Listed: band gaps of 15 crystals of space group Fm-3m, computed with HSEsol in VASP. The crystal structures had been relaxed with a different method, PBEsol, before these calculations. The mean atomic mass is given by the chemical formula alone and was not calculated.

| crystal | mean atomic mass (u) | band gap (eV) |
|---|---|---|
| ScPb2SbO6 | 67.71 | 3.8 |
| KLaHf2O6 | 63.10 | 4.5 |
| Ba2LaNbO6 | 60.25 | 4.5 |
| Ba2HfTiO6 | 59.70 | 3.9 |
| Ba2ScTaO6 | 59.66 | 4.6 |
| Ba2ZrTiO6 | 50.97 | 3.8 |
| Ba2ScNbO6 | 50.85 | 4.2 |
| Cs2MgZnF6 | 46.95 | 7.6 |
| KLaZr2O6 | 45.64 | 4.3 |
| Sr2TiSnO6 | 43.78 | 4.8 |
| BaSrTi2O6 | 41.67 | 3.2 |
| Na2ScAuF6 | 40.19 | 2.6 |
| Rb2NiF6 | 38.18 | 4.4 |
| Na3P | 24.99 | 1.3 |
| K2SiF6 | 24.47 | 9.7 |

K2SiF6 has the largest band gap in the table, at 9.7 eV. Na3P has the smallest, at 1.3 eV. The mean atomic mass and the band gap appear unrelated here. The mean band gap is 6.1 eV for the 4 crystals that contain fluorine and 3.9 eV for all others.